## Calculated mean nearest-neighbour distance and formation energy of crystals that contain titanium

Calculations with PET-OMAD-S in UPET 0.3.1 have given us the mean nearest-neighbour distance and formation energy of 7 crystals that contain titanium, which are set out in the table below.

```
crystal              mean nearest-neighbour distance (Å)  formation energy (eV/atom)
TiTaAlW (F-43m)                                     2.75                      -0.090
Ti2P4Se (P-6m2)                                     2.37                      -0.105
Ti6TaNbSi8 (Cmmm)                                   2.58                      -0.554
HfTi2TaSi8 (Pm)                                     2.51                      -0.603
TiSnS4 (Imma)                                       2.45                      -0.837
Zr2TiB6 (R-3m)                                      2.01                      -1.065
HfTi2TaNb2N6 (Pmm2)                                 2.15                      -1.563
```

The mean nearest-neighbour distance ranges from 2.01 Å for Zr2TiB6 up to 2.75 Å for TiTaAlW. On the whole, crystals with a larger mean nearest-neighbour distance also tend to have a higher formation energy, although the trend is not without exceptions. Against this trend, HfTi2TaSi8 combines a larger mean nearest-neighbour distance than Ti2P4Se (2.51 Å versus 2.37 Å) with a formation energy that is lower (-0.603 eV/atom versus -0.105 eV/atom).